This table collects calculated lattice parameter a and effective hole mass for 8 crystals of space group P3 that contain nitrogen. All values come from r2SCAN calculations carried out in VASP.

| crystal | a (Å) | hole mass (mₑ) |
|---|---|---|
| Sc3Al3Ga2B4N12 | 5.237 | 1.171 |
| AlGa4InN6 | 5.601 | 0.464 |
| Sc3Al3Ga3In2BN12 | 5.628 | 0.784 |
| Sc3Al3Ga2In3BN12 | 5.681 | 0.803 |
| GaIn4BN6 | 5.749 | 0.253 |
| AlGaIn4N6 | 5.902 | 0.305 |
| ScGaIn4N6 | 6.042 | 0.504 |
| YGaIn4N6 | 6.137 | 1.357 |

No consistent connection between the lattice parameter a and the effective hole mass can be seen among these crystals. Of the crystals listed, YGaIn4N6 has the largest effective hole mass, at 1.357 mₑ, and GaIn4BN6 the smallest, at 0.253 mₑ.